## Calculated distance to the site's neighbours and change in volume per atom of point defects in crystals that contain selenium

The table below collects the distance to the site's neighbours and change in volume per atom of 10 point defects in crystals that contain selenium, all of which were calculated with r2SCAN in the unnamed plane-wave code.

| crystal | crystal structure | defect | mean distance to neighbours (Å) | change in volume (%) |
|---|---|---|---|---|
| Zn5CdTeSe5 | Cm | 20% Cu | 2.42 | -2.0 |
| Cu3PSe4 | Pmn2_1 | Pb-doped, cell of 32 atoms | 2.93 | 4.5 |
| Cu2ZnSnSe4 | I-4 | W-doped, cell of 40 atoms | 2.44 | -1.0 |
| BeCdHgSe3 | P3m1 | Au-doped, cell of 24 atoms | 2.57 | -1.7 |
| MgZnSe2 | P3m1 | In-doped, cell of 36 atoms | 2.75 | 2.4 |
| Cd3SeS2 | P3m1 | As-doped, cell of 24 atoms | 2.61 | 1.0 |
| ZrCdSeC | P3m1 | Ti-doped, cell of 36 atoms | 1.79 | -0.9 |
| GaCuHg2Se4 | I-42m | Na-doped, cell of 32 atoms | 2.73 | 0.0 |
| Ag2SnTe2Se | Cm | Cd-doped, cell of 36 atoms | 2.81 | 0.9 |
| BeSe | zinc blende | 6.25% I | 2.58 | 2.1 |

As a rough tendency, rather than a strict rule, the change in volume per atom is larger for those crystals whose distance to the site's neighbours is larger. The comparison between Au-doped BeCdHgSe3 and Ti-doped ZrCdSeC does not fit this picture. The distance to the site's neighbours of Au-doped BeCdHgSe3 is 2.57 Å, larger than the 1.79 Å of Ti-doped ZrCdSeC, but the change in volume per atom of Au-doped BeCdHgSe3 is smaller, at -1.7 % compared with -0.9 %. Another case runs against the trend. Although the distance to the site's neighbours of Na-doped GaCuHg2Se4 is larger than that of BeSe with 6.25% I (2.73 Å versus 2.58 Å), the change in volume per atom of Na-doped GaCuHg2Se4 is smaller, at 0.0 % compared with 2.1 %. The 4 crystals that contain cadmium have a mean distance to the site's neighbours of 2.35 Å, while the remaining ones have a mean of 2.71 Å. The largest distance to the site's neighbours in the table is found for Pb-doped Cu3PSe4, namely 2.93 Å, and the smallest for Ti-doped ZrCdSeC, namely 1.79 Å.